The maximum atomic spin moment and density of states near the Fermi level of 8 crystals of space group Pmmm were calculated with LDA, using SIESTA 5.4.2, and are collected in the table. The geometries used here come from relaxations with PBE.

```json
[
  {"crystal": "Fe3Ni3Si2", "max. spin moment of an atom (μB)": 2.11, "DOS within 0.2 eV of the Fermi level (states/eV per atom)": 0.7},
  {"crystal": "Fe2PdPt", "max. spin moment of an atom (μB)": 2.90, "DOS within 0.2 eV of the Fermi level (states/eV per atom)": 0.7},
  {"crystal": "CoCuPt2", "max. spin moment of an atom (μB)": 1.94, "DOS within 0.2 eV of the Fermi level (states/eV per atom)": 1.0},
  {"crystal": "CoNiPt2", "max. spin moment of an atom (μB)": 1.89, "DOS within 0.2 eV of the Fermi level (states/eV per atom)": 1.2},
  {"crystal": "Co2PdPt", "max. spin moment of an atom (μB)": 1.82, "DOS within 0.2 eV of the Fermi level (states/eV per atom)": 1.3},
  {"crystal": "CoAgPdPt", "max. spin moment of an atom (μB)": 1.97, "DOS within 0.2 eV of the Fermi level (states/eV per atom)": 1.6},
  {"crystal": "CoPdPtRu", "max. spin moment of an atom (μB)": 1.56, "DOS within 0.2 eV of the Fermi level (states/eV per atom)": 1.7},
  {"crystal": "Ni2PdPt", "max. spin moment of an atom (μB)": 0.70, "DOS within 0.2 eV of the Fermi level (states/eV per atom)": 1.7}
]
```

The maximum atomic spin moment ranges from 0.70 μB for Ni2PdPt to 2.90 μB for Fe2PdPt. There is a general tendency for the maximum atomic spin moment to decrease as the density of states near the Fermi level increases. CoAgPdPt and CoNiPt2 go against this: CoAgPdPt has the higher density of states near the Fermi level (1.6 states/eV per atom against 1.2 states/eV per atom), yet its maximum atomic spin moment is larger (1.97 μB against 1.89 μB).